Calculations with LDA in VASP give the band gap and electron affinity for the 13 films that contain oxygen in the table below. We did not relax the structures with the same method: that step had already been done with r2SCAN.

| crystal | crystal structure | film | band gap (eV) | electron affinity (eV) |
|---|---|---|---|---|
| ThSiO4(110) | I4_1/amd | 12.6 Å | 4.182 | 3.1 |
| HfO2(001) | P2_1/c | 5.2 Å | 4.141 | 3.3 |
| Y2Si2O7(010) | P2_1/c | 5.4 Å | 3.553 | 2.9 |
| BiVO4(101) | I4_1/a | 4.7 Å | 3.025 | 3.9 |
| Al2SiGeO7(010) | Cm | 11.8 Å | 2.904 | 4.5 |
| NbBiO4(110) | Cmc2_1 | 3.8 Å | 2.868 | 4.3 |
| NbVBi2O8(100) | I-4m2 | 11.1 Å | 2.516 | 5.1 |
| TiGeO4(100) | P-42_1m | 6.8 Å | 2.231 | 6.0 |
| Al4GeO8(001) | C2/m | 22.7 Å | 2.156 | 4.7 |
| NaSbO3(11-20) | R-3 | 10.7 Å | 2.062 | 5.2 |
| MgSb2O6(100) | P4_2/mnm | 4.7 Å | 1.777 | 6.6 |
| HfSnO4(100) | Cmmm | 13.5 Å | 1.430 | 6.4 |
| GaCuO2(11-20) | R-3m | 8.9 Å | 0.765 | 4.4 |

The band gap and the electron affinity tend to move in opposite directions: crystals with a larger band gap usually have a smaller electron affinity. One exception: TiGeO4(100) has a larger band gap than GaCuO2(11-20) (2.231 eV against 0.765 eV), while its electron affinity is larger (6.0 eV against 4.4 eV).